# Change in volume per atom and distance to the site's neighbours of point defects in crystals that contain phosphorus

This table holds change in volume per atom and distance to the site's neighbours for 16 point defects in crystals that contain phosphorus, all calculated in VASP 6.6.1 at the PBEsol level.

```
crystal      crystal structure                                                                defect  change in volume (%)  mean distance to neighbours (Å)
In3SbP2                   P3m1                                            Ge-doped, cell of 24 atoms                 -2.01                             2.60
GaIn2SbP2                 P3m1                                                                25% Mg                 -1.55                             2.59
Al3Ga3As4P2               P3m1                                            Si-doped, cell of 36 atoms                 -0.03                             2.35
LiFeP                   P4/nmm                                            Cl-doped, cell of 24 atoms                 -0.02                             2.16
Ta2AsP                    Imm2                                                              5.56% Nb                  0.02                             2.56
Au2P3                     C2/m                                            Ag-doped, cell of 30 atoms                  0.12                             2.37
Ga3In3As5P                Pmm2                                                                 10% S                  0.31                             2.56
GaTlAsP                   Pmm2                                                                25% Si                  0.47                             2.38
AlGa3P4                  P-4m2                                            Si-doped, cell of 32 atoms                  0.51                             2.39
Al3P2N                    C222                                             C-doped, cell of 24 atoms                  0.93                             1.97
TiPN3                     Amm2                                            Sb-doped, cell of 30 atoms                  1.37                             2.04
GaIn3P4                   Amm2  Sn-doped, −0.75% biaxial strain in the (001) plane, cell of 32 atoms                  1.52                             2.60
GaBP2                      R3m                                                                25% Cd                  1.74                             2.38
Ga5As4P                    R3m                                                              6.25% Bi                  1.77                             2.62
Ga3InP4                    R3m                                                                 25% S                  2.06                             2.39
ZrNiP2                  P4/nmm                                            Sb-doped, cell of 32 atoms                  2.33                             2.74
```

Within these crystals, change in volume per atom says little about distance to the site's neighbours. The largest change in volume per atom in the table belongs to Sb-doped ZrNiP2 (2.33 %), the smallest to Ge-doped In3SbP2 (-2.01 %).